## Table of surface energy and work function for films that contain platinum

Here we collect 9 films that contain platinum and list their surface energy and work function. All values were calculated with PBEsol, using the unnamed plane-wave code.

```
crystal            crystal structure    film  surface energy (J/m²)  work function (eV)
Pd2Pt7(0001)                   P-31m   6.8 Å                  1.821                5.89
Pt3Rh(111)                Cu3Au type   9.0 Å                  1.980                5.70
Pt4B(0001)                      R-3m  10.5 Å                  1.480                5.53
Pt3O4(111)                     Pm-3n   6.4 Å                  1.639                5.52
Ni2PtRu3(100)                   Pmma   5.6 Å                  2.795                5.03
Fe3Ni2Pt(100)                   Pmma   5.5 Å                  2.660                4.94
PtAs(10-10)                NiAs type  10.1 Å                  0.730                4.85
Al6NiCuPt2(11-20)               P3m1   8.3 Å                  1.576                4.80
ThPt2B2C(100)                 I4/mmm   5.7 Å                  2.263                4.38
```

The work function runs from 4.38 eV for ThPt2B2C(100) up to 5.89 eV for Pd2Pt7(0001). The surface energy and the work function of these crystals do not follow each other in any clear way.